Set: 20 molybdenum-doped crystals. Quantities: substitution energy and density of states near the Fermi level. Source: PBE calculations in VASP 6.6.1.

| crystal | crystal structure | defect | substitution energy (eV) | DOS within 0.4 eV of the Fermi level (states/eV per atom) |
|---|---|---|---|---|
| TiSiN2 | R-3m | Mo-doped, cell of 28 atoms | 2.326 | 0.26 |
| TaNbC2 | R-3m | Mo-doped, cell of 28 atoms | 1.405 | 0.34 |
| Ti | hcp | Mo-doped, cell of 36 atoms | 0.585 | 1.30 |
| W2B | I4/mcm | Mo-doped, −2% biaxial strain in the (001) plane, cell of 24 atoms | −0.145 | 0.55 |
| Ru3Re | P6_3/mmc | Mo-doped, cell of 24 atoms | 0.026 | 0.75 |
| HfTiN2 | P3m1 | Mo-doped, cell of 48 atoms | 2.713 | 0.37 |
| HfTi3 | P4/mmm | Mo-doped, cell of 32 atoms | 0.169 | 1.68 |
| ZrFePdSi2 | I-4m2 | Mo-doped, cell of 25 atoms | 2.944 | 0.64 |
| Ta | bcc | Mo-doped, cell of 32 atoms | −0.361 | 1.25 |
| TiN | I4/mmm | Mo-doped, +2.25% biaxial strain in the (001) plane, cell of 32 atoms | 2.954 | 0.46 |
| WSiGe | I4mm | Mo-doped, cell of 27 atoms | −0.574 | 0.21 |
| TaNbVN3 | R3 | Mo-doped, cell of 24 atoms | 1.261 | 0.14 |
| IrWO5 | Amm2 | Mo-doped, cell of 28 atoms | 0.516 | 0.31 |
| TiTaAl6 | Cmmm | Mo-doped, cell of 32 atoms | −0.022 | 0.31 |
| Hf7TiC4N4 | Pmm2 | Mo-doped, cell of 32 atoms | 3.085 | 0.26 |
| Zr2HfTiSi4 | Pm | Mo-doped, cell of 32 atoms | 1.504 | 0.39 |
| Zr3VN4 | Pm-3m | Mo-doped, cell of 32 atoms | 1.475 | 0.36 |
| NbN | NiAs type | Mo-doped, cell of 36 atoms | 1.717 | 0.20 |
| Hf3NbN4 | Pm-3m | Mo-doped, cell of 32 atoms | 2.910 | 0.39 |
| Hf2Al4C5 | R-3m | Mo-doped, cell of 33 atoms | 2.293 | 0.19 |

Of all entries, Mo-doped Hf7TiC4N4 shows the highest substitution energy, 3.085 eV. At the other end is Mo-doped WSiGe, with −0.574 eV. Plotted against the density of states near the Fermi level, the substitution energy shows no clear pattern. The defects are neutral. Their energies are for atoms exchanged with the pure elements.